Crystals that contain tungsten: volume per atom, maximum zone-centre phonon frequency without LO shift and minimum optical phonon frequency

What follows is a table of 9 crystals that contain tungsten together with their volume per atom, maximum zone-centre phonon frequency without LO shift and minimum optical phonon frequency. The values are not measured but calculated, using PET-OMat-S as implemented in UPET.

| crystal | structure | volume per atom (Å³) | max. phonon at Γ, no LO shift (cm⁻¹) | min. optical phonon at Γ (cm⁻¹) |
|---|---|---|---|---|
| Li2IrWO6 | R-3 | 10.430 | 825 | 103.57 |
| VW2N3 | P-6 | 10.460 | 676 | 126.31 |
| NbW2C3 | P-6m2 | 12.568 | 723 | 76.77 |
| Ta2W3 | C2/m | 16.880 | 189 | 116.20 |
| ZrWSi2 | P-6m2 | 17.503 | 445 | 137.91 |
| HfTa2CrW2 | C2/m | 17.307 | 336 | 85.23 |
| TiWSi4 | Amm2 | 14.173 | 411 | 99.01 |
| WMoSi4 | Cmme | 13.627 | 430 | 124.33 |
| MgZnW2O8 | P2 | 11.512 | 853 | 105.77 |

A tendency can be seen between the two properties, in that a larger volume per atom usually comes with a lower maximum zone-centre phonon frequency without LO shift. A departure from this tendency is seen for ZrWSi2 and Ta2W3. Of the two, ZrWSi2 has the larger volume per atom, 17.503 Å³ compared with 16.880 Å³, whereas its maximum zone-centre phonon frequency without LO shift, 445 cm⁻¹, is higher than the 189 cm⁻¹ of Ta2W3. The largest volume per atom in the table belongs to ZrWSi2 and the smallest to Li2IrWO6, the two values being 17.503 Å³ and 10.430 Å³.